Computed volume per atom and minimum optical phonon frequency across crystals of space group F-43m that contain platinum

For each of 12 crystals of space group F-43m that contain platinum, the table gives the volume per atom and minimum optical phonon frequency as calculated with PBEsol in VASP.

| crystal | volume per atom (Å³) | min. optical phonon at Γ (cm⁻¹) |
|---|---|---|
| RbNaPtI6 | 37.3 | -69 |
| RbTlPtI6 | 36.9 | -36 |
| CsRbPtCl6 | 28.2 | 50 |
| LiAlPtSn | 16.0 | 118 |
| Li2InPt | 15.6 | 137 |
| LiGaCdPt | 15.5 | 123 |
| Fe2PtPb | 15.4 | 129 |
| LiGaAgPt | 14.7 | 133 |
| Fe2PtSn | 14.6 | 150 |
| Li2AlPt | 13.5 | 210 |
| GaFe2Pt | 12.8 | 175 |
| TiCu4Pt | 12.5 | 75 |

Where the volume per atom is larger, the minimum optical phonon frequency is mostly lower. Li2InPt and TiCu4Pt run against this: Li2InPt has the larger volume per atom (15.6 Å³ against 12.5 Å³), yet its minimum optical phonon frequency is higher, 137 cm⁻¹ against 75 cm⁻¹. Crystals that contain rubidium (3 in the table) average 34.1 Å³ in volume per atom, and the rest 14.5 Å³. Of all the entries, RbNaPtI6 has the largest volume per atom, at 37.3 Å³. The smallest volume per atom, 12.5 Å³, is found for TiCu4Pt. Phonon frequencies listed as negative are imaginary. Where they occur, the structure is not stable in this form.